The outward shift of the neighbours and maximum shift of a host atom in the following table were computed in VASP with PBE+D3(BJ), for 8 point defects in crystals that contain selenium.

| crystal | crystal structure | defect | mean outward shift of neighbours (Å) | max. shift of a host atom (Å) |
|---|---|---|---|---|
| Hf2TaSeS5 | P3m1 | Ta-on-Hf antisite (site 2 of 2), cell of 36 atoms | -0.043 | 0.05 |
| WSe2 | P6_3/mmc | W vacancy, cell of 23 atoms | -0.037 | 0.05 |
| HfTiTe2Se2 | P3m1 | Hf-on-Ti antisite, cell of 24 atoms | 0.071 | 0.08 |
| Mo2SeS3 | P-3m1 | Mo vacancy (next to 6 S), cell of 35 atoms | 0.049 | 0.08 |
| BiSb3Te5Se | R3m | Sb-on-Te antisite (site 2 of 5), cell of 30 atoms | -0.114 | 0.12 |
| ZrHf3Se8 | P-3m1 | Hf vacancy (site 2 of 2), cell of 35 atoms | -0.134 | 0.14 |
| Ga3InTe2Se2 | P3m1 | Ga-on-In antisite, cell of 32 atoms | -0.137 | 0.20 |
| InSe | R3m | In-on-Se antisite (site 2 of 2), cell of 28 atoms | -0.207 | 0.23 |

There is a general tendency for the outward shift of the neighbours to fall as the maximum shift of a host atom rises, though not in every case. This does not hold for the Hf-on-Ti antisite in HfTiTe2Se2 and the Ta-on-Hf antisite in Hf2TaSeS5. Although the Hf-on-Ti antisite in HfTiTe2Se2 has a larger maximum shift of a host atom, 0.08 Å against 0.05 Å, its outward shift of the neighbours of 0.071 Å is larger than the -0.043 Å of the Ta-on-Hf antisite in Hf2TaSeS5.